Crystals that contain boron, calculated formation energy and effective hole mass

For 12 crystals that contain boron, the formation energy and effective hole mass given below were calculated with PBE, using VASP.

```
crystal        structure  formation energy (eV/atom)  hole mass (mₑ)
Al6GaInB4As12         P1                      -0.122           0.167
Al2In2BP5             Cm                      -0.273           0.259
AlGaBP3             Imm2                      -0.279           0.285
Al4BP5                Cm                      -0.468           0.336
Li3AgB4C4           P2/m                      -0.204           0.345
Sc2InBN4            P2/m                      -0.813           0.609
ScAl4BN6            P3m1                      -1.171           0.923
Al2InB3N6           P3m1                      -0.520           0.949
AlBBi2O6          P4/mmm                      -1.522           1.185
ZrCdB2O6             R-3                      -2.491           1.242
KBe2BCl2O3           R32                      -2.357           2.140
RbZn2BBr2O3          R32                      -1.787           2.143
```

Crystals with a larger effective hole mass generally have a lower formation energy. Although Li3AgB4C4 has a larger effective hole mass than AlGaBP3 (0.345 mₑ and 0.285 mₑ), its formation energy of -0.204 eV/atom is higher than the -0.279 eV/atom of AlGaBP3.